The following 13 crystals that contain gold were calculated with PBEsol in VASP, and the table gives their density of states near the Fermi level and Fermi velocity. All calculations used geometries relaxed beforehand with PBE. Unlike the other columns, the mean atomic mass is obtained from the formula and not computed. Whether each of these crystals can be synthesised is not shown by calculations of this kind, and some are known only on paper.

| crystal | structure | DOS within 0.2 eV of the Fermi level (states/eV per atom) | mean Fermi velocity (×10⁵ m/s) | mean atomic mass (u) |
|---|---|---|---|---|
| AgAu | R-3m | 0.293 | 13.1 | 152.42 |
| Ga2Au | antifluorite | 0.327 | 11.2 | 112.14 |
| Zn2AuPd | Heusler | 0.321 | 11.2 | 108.54 |
| CuAuSn2 | P-3m1 | 0.340 | 11.0 | 124.48 |
| CuAuGe2 | P-3m1 | 0.357 | 9.8 | 101.44 |
| AuPdSn2 | P-3m1 | 0.365 | 9.3 | 135.20 |
| AuPtSn2 | P-3m1 | 0.469 | 7.3 | 157.37 |
| ZrInNiAu | P4mm | 0.439 | 5.4 | 115.43 |
| CoAuAs2 | P-3m1 | 0.727 | 4.0 | 101.44 |
| ZrInFeAu | P4mm | 0.556 | 3.6 | 114.71 |
| ZrInCoAu | P4mm | 0.634 | 3.5 | 115.49 |
| ZrMnInAu | P4mm | 0.788 | 3.3 | 114.49 |
| CoAu | P4/mmm | 1.305 | 2.8 | 127.95 |

Crystals with a higher density of states near the Fermi level tend to have a lower Fermi velocity, though not in every case. AuPtSn2 and ZrInNiAu do not follow this tendency. AuPtSn2 has the higher density of states near the Fermi level (0.469 states/eV per atom against 0.439 states/eV per atom), but its Fermi velocity (7.3 ×10⁵ m/s) is higher than that of ZrInNiAu (5.4 ×10⁵ m/s).